# Single layers that contain sulfur: band gap and effective electron mass

Using GPAW 26.7.0 at the LDA level, we obtain the band gap and effective electron mass for 16 single layers that contain sulfur. The table below summarizes them. The geometries rest on PBEsol, with which we relax each crystal before the calculations reported here.

| crystal | band gap (eV) | electron mass (mₑ) |
|---|---|---|
| Mo4Te4Se3S | 1.36 | 2.024 |
| SnPHS3 | 2.02 | 1.183 |
| As4Se3S3 | 1.71 | 0.895 |
| As2S3 | 2.02 | 0.865 |
| Mo4Te4SeS3 | 1.21 | 0.775 |
| As2Se2S | 1.61 | 0.775 |
| Mo2Te2SeS | 1.25 | 0.756 |
| As4SeS5 | 1.91 | 0.747 |
| MoTeS | 1.14 | 0.650 |
| Sr3SO6 | 2.53 | 0.608 |
| Pb3SO6 | 2.63 | 0.608 |
| Sn3SO6 | 2.18 | 0.583 |
| Mo3Se2S4 | 1.72 | 0.506 |
| MoS2 | 1.81 | 0.455 |
| GaIn2Sb3S9 | 1.01 | 0.182 |
| GeSnSb4S8 | 0.47 | 0.153 |

- Among these crystals, Mo4Te4Se3S has the largest effective electron mass, 2.024 mₑ, and GeSnSb4S8 the smallest, 0.153 mₑ.
- Knowing the band gap of a crystal in this table tells little about its effective electron mass.
- If we separate the 4 crystals that contain tellurium from the rest, their mean effective electron mass is 1.051 mₑ, against 0.630 mₑ for the remainder.